In CP2K, we ran PBEsol calculations on 8 films with (111) faces. The table holds the resulting mean nearest-neighbour distance and band gap.

```
crystal        crystal structure                     film  mean nearest-neighbour distance (Å)  band gap (eV)
Ru(111)                      fcc                   19.6 Å                                2.633          0.000
BaCl2(111)              fluorite                   16.7 Å                                3.156          5.244
SrF2(111)               fluorite                   13.3 Å                                2.487          6.516
Rb2PdCl6(111)              Fm-3m                   11.4 Å                                2.571          1.254
Ca2Si(111)          antifluorite                   16.6 Å                                3.075          0.626
Rh2Ru3(111)                    –  11 Å, Rh at the surface                                2.645          0.000
CaCl2(111)              fluorite                    3.8 Å                                2.923          4.906
Cu2Ru3(111)                    –  11 Å, Cu at the surface                                2.630          0.000
```

Of all crystals in the table, BaCl2(111) has the largest mean nearest-neighbour distance (3.156 Å), and SrF2(111) has the smallest mean nearest-neighbour distance (2.487 Å). The band gap and the mean nearest-neighbour distance vary here without any evident relation to each other.